Data on films with (010) faces: minimum direct gap and surface energy

Each of the 17 films with (010) faces below appears with its minimum direct gap and surface energy, computed with PBE in VASP 6.6.1.

```
crystal           crystal structure    film  minimum direct gap (eV)  surface energy (J/m²)
NaLiCl2O8(010)                 Amm2   6.8 Å                     5.41                    0.1
YNbO4(010)                     C2/c   5.5 Å                     4.04                    1.0
HfTiO4(010)                  P2_1/m   7.3 Å                     3.53                    0.5
RbAlO2(010)                  Pna2_1  11.9 Å                     2.81                    1.0
TiO2(010)                      Pbcn   8.4 Å                     2.61                    0.8
Cd4SeS3(010)                     Cm   6.4 Å                     1.93                    0.3
AlAgSeS(010)                     Cc   8.3 Å                     1.90                    0.4
ZnGeN2(010)                  Pna2_1   9.7 Å                     1.55                    1.6
Al2GaAs3(010)                  Imm2  12.2 Å                     1.44                    0.7
AlBN2(010)                       Cm   4.1 Å                     1.44                    1.9
InAlN2(010)                  Pmc2_1   5.8 Å                     1.36                    1.3
ZnCd3Te2Se2(010)                 Cm  11.1 Å                     1.26                    0.2
Al2SbP(010)                      Cm  10.4 Å                     0.89                    0.6
Ba2PdO3(010)                   Immm   4.1 Å                     0.89                    0.6
AlGaIn2As4(010)                  Cm  10.5 Å                     0.86                    0.5
Ga2InN3(010)                   Imm2  20.0 Å                     0.72                    1.6
Ga2InSb3(010)                  Imm2  20.2 Å                     0.24                    0.4
```

The surface energy and the minimum direct gap show no clear relation in this table. Among these crystals, the highest surface energy belongs to AlBN2(010), at 1.9 J/m², and the lowest to NaLiCl2O8(010), at 0.1 J/m². Averaged over the 4 crystals that contain nitrogen, the surface energy is 1.6 J/m², compared with 0.5 J/m² for the rest.